Point defects in crystals that contain hafnium: maximum gap near the Fermi level and outward shift of the neighbours

Given below are maximum gap near the Fermi level and outward shift of the neighbours of 10 point defects in crystals that contain hafnium, as calculated with PBE+D3(BJ) using the unnamed code.

| crystal | crystal structure | defect | max. gap near the Fermi level (eV) | mean outward shift of neighbours (Å) |
|---|---|---|---|---|
| HfSn2SeS5 | P3m1 | Hf-on-Sn antisite (next to 6 S), cell of 36 atoms | 0.224 | -0.015 |
| ZrHf3Se3S5 | Cm | Zr-on-Hf antisite (next to 5 S and 1 Se), cell of 24 atoms | 0.378 | 0.015 |
| HfSnS4 | P-3m1 | Hf-on-Sn antisite, cell of 24 atoms | 0.436 | -0.013 |
| ZrHfSn4Se4S8 | Cm | S vacancy (site 8 of 8), cell of 35 atoms | 0.505 | 0.012 |
| HfSn2Se2S4 | P3m1 | Se-on-Sn antisite (next to 3 S and 3 Se), cell of 36 atoms | 0.631 | -0.023 |
| Hf3Se5S | Cm | Se vacancy (site 2 of 5), cell of 26 atoms | 0.807 | 0.289 |
| HfSeS | P3m1 | Se vacancy, +1.5% biaxial strain in the (0001) plane, cell of 26 atoms | 1.015 | 0.319 |
| HfS2 | CdI2 type | S vacancy, cell of 26 atoms | 1.173 | 0.311 |
| HfNCl | R-3m | Hf vacancy, +1.6% biaxial strain in the (0001) plane, cell of 23 atoms | 2.155 | 0.148 |
| ZrHfBr8 | P2 | Br vacancy (site 4 of 4), cell of 29 atoms | 2.179 | 0.342 |

At 0.342 Å, the outward shift of the neighbours of the Br vacancy in ZrHfBr8 is the largest in the table. The smallest is that of the Se-on-Sn antisite in HfSn2Se2S4, at -0.023 Å. Where the maximum gap near the Fermi level is larger, the outward shift of the neighbours is usually larger as well. The trend is not followed by the Se-on-Sn antisite in HfSn2Se2S4 and the Zr-on-Hf antisite in ZrHf3Se3S5. The maximum gap near the Fermi level of the Se-on-Sn antisite in HfSn2Se2S4 is larger (0.631 eV, against 0.378 eV for the Zr-on-Hf antisite in ZrHf3Se3S5), while the outward shift of the neighbours of the Se-on-Sn antisite in HfSn2Se2S4, at -0.023 Å, is smaller than the 0.015 Å of the Zr-on-Hf antisite in ZrHf3Se3S5.